Calculated formation energy and lattice parameter a for crystals of space group F-43m that contain sulfur

Below are the formation energy and lattice parameter a for 13 crystals of space group F-43m that contain sulfur, calculated with PET-OMat-S as implemented in UPET 0.3.1.

| crystal | formation energy (eV/atom) | a (Å) |
|---|---|---|
| Ti4FeS8 | −1.179 | 9.98 |
| LiLu4GaS8 | −1.734 | 10.89 |
| LiLu4AlS8 | −1.808 | 10.85 |
| Cr4GeS8 | −0.623 | 9.46 |
| LiTi4CuS8 | −1.264 | 10.08 |
| LiLu4InS8 | −1.747 | 11.04 |
| Ni4GeS8 | −0.233 | 9.70 |
| Co4NiPdS8 | −0.433 | 9.46 |
| V4GeS8 | −0.847 | 9.69 |
| Mg2SeS | −1.325 | 11.69 |
| AlMo4S8 | −0.875 | 9.80 |
| Cr4AlS8 | −0.760 | 9.44 |
| CsLiMoS4 | −0.838 | 10.48 |

There is a general tendency for the lattice parameter a to be smaller where the formation energy is higher, with some exceptions. This does not hold for Ni4GeS8 and Cr4AlS8: the formation energy of Ni4GeS8 is higher (−0.233 eV/atom compared with −0.760 eV/atom), but its lattice parameter a is larger, 9.70 Å against 9.44 Å.